**Point defects in crystals that contain tellurium, calculated distance to the site's neighbours and change in volume per atom**

Below are distance to the site's neighbours and change in volume per atom of 13 point defects in crystals that contain tellurium. All values come from SevenNet-0 calculations in SevenNet 0.13.0.

| crystal | crystal structure | defect | mean distance to neighbours (Å) | change in volume (%) |
|---|---|---|---|---|
| In4CuAg3Te8 | P-4 | Zr-doped, cell of 32 atoms | 2.79 | -0.25 |
| Mg3Zn3TeSe5 | P31m | 20% Sb | 2.67 | 4.49 |
| Mg2ZnCdTe4 | Cm | As-doped, cell of 32 atoms | 2.57 | -1.12 |
| Cd3Hg4Te7 | R3m | 14.3% P | 2.64 | -4.04 |
| Pb7Te2S5 | C2/m | Li-doped, cell of 28 atoms | 3.03 | -0.60 |
| ScTe | P6_3/mmc | 6.25% Y | 3.12 | 0.48 |
| HgZnTe2 | P3m1 | 16.7% P | 2.54 | -5.34 |
| Li2Te | antifluorite | 12.5% As | 2.58 | -4.12 |
| HgTe | zinc blende | 25% I | 3.13 | 3.85 |
| GaIn4Te5 | R-3m | 6.67% Br | 3.24 | 0.95 |
| ZnHgTeSe | R3m | Cu-doped, cell of 28 atoms | 2.50 | -2.65 |
| InTlTe2 | I4/mcm | 12.5% Pb | 3.12 | 0.78 |
| Zn3TeSeS | P3m1 | Bi-doped, cell of 36 atoms | 2.69 | 2.98 |

Where the distance to the site's neighbours is larger, the change in volume per atom is mostly larger as well. Against this tendency, ScTe with 6.25% Y has a larger distance to the site's neighbours than Mg3Zn3TeSe5 with 20% Sb (3.12 Å against 2.67 Å) and still a smaller change in volume per atom (0.48 % against 4.49 %). Mg3Zn3TeSe5 with 20% Sb has the largest change in volume per atom in the table, 4.49 %. The smallest change in volume per atom, -5.34 %, belongs to HgZnTe2 with 16.7% P.